I calculated the surface energy and mean nearest-neighbour distance of 7 films with (001) faces with PBEsol, using CP2K, and collected the results in the following table.

```
crystal       crystal structure    film  surface energy (J/m²)  mean nearest-neighbour distance (Å)
AlAs(001)             rock salt  13.1 Å                   0.56                                 2.60
Co2SiGe(001)               P2_1   4.6 Å                   2.11                                 2.27
TaNi2(001)               I4/mmm   3.9 Å                   2.84                                 2.58
CoNiAs2(001)               Pnnm   5.4 Å                   1.50                                 2.31
TiGe2(001)                 Fddd   8.7 Å                   1.73                                 2.63
SnSb(001)             rock salt   9.1 Å                   0.40                                 3.03
PbTe(001)             rock salt  16.4 Å                   0.26                                 3.15
```

When the crystals were compared, those with a higher surface energy mostly had a smaller mean nearest-neighbour distance. This did not hold for TaNi2(001) and Co2SiGe(001). The surface energy of TaNi2(001) was higher, 2.84 J/m² against 2.11 J/m², yet its mean nearest-neighbour distance was larger, 2.58 Å against 2.27 Å. At the top end, the mean nearest-neighbour distance of PbTe(001) was 3.15 Å. At the bottom end was Co2SiGe(001), with a mean nearest-neighbour distance of 2.27 Å.